## Refractive index at 589 nm with excitons and exciton binding energy of crystals that contain lithium

Here are 11 crystals that contain lithium with their refractive index at 589 nm with excitons and exciton binding energy, all calculated with HSE06+BSE in VASP 6.6.1. These values use structures that I first relax with HSE06.

```
crystal              refractive index at 589 nm, with excitons  binding energy of the lowest direct exciton (eV)
LiTa2AgO6 (R3)                                            2.30                                             0.392
LiTaNbAgO6 (R3)                                           2.36                                             0.460
LiTaO3 (R3c)                                              2.29                                             0.546
Li6PClO5 (F-43m)                                          1.72                                             1.002
LiAgB2O4 (I-4)                                            1.85                                             1.034
Li2O (antifluorite)                                       1.76                                             0.880
K5Li3O4 (P-43m)                                           2.02                                             0.774
LiNb2AgO6 (R3)                                            2.36                                             0.520
KLi7O4 (P-43m)                                            1.82                                             1.117
Li2MoO4 (spinel)                                          1.89                                             2.274
Li6I3N (P-3m1)                                            2.41                                             0.508
```

The refractive index at 589 nm with excitons ranges from 1.72 for Li6PClO5 up to 2.41 for Li6I3N. As a rule, though not a strict one, a crystal with a higher refractive index at 589 nm with excitons has a smaller exciton binding energy.

Against this tendency, Li2MoO4 has a higher refractive index at 589 nm with excitons than Li6PClO5 (1.89 against 1.72) and yet a larger exciton binding energy (2.274 eV against 1.002 eV). Averaged over the crystals that contain tantalum, 3 in all, the refractive index at 589 nm with excitons is 2.32. For the rest it is 1.98.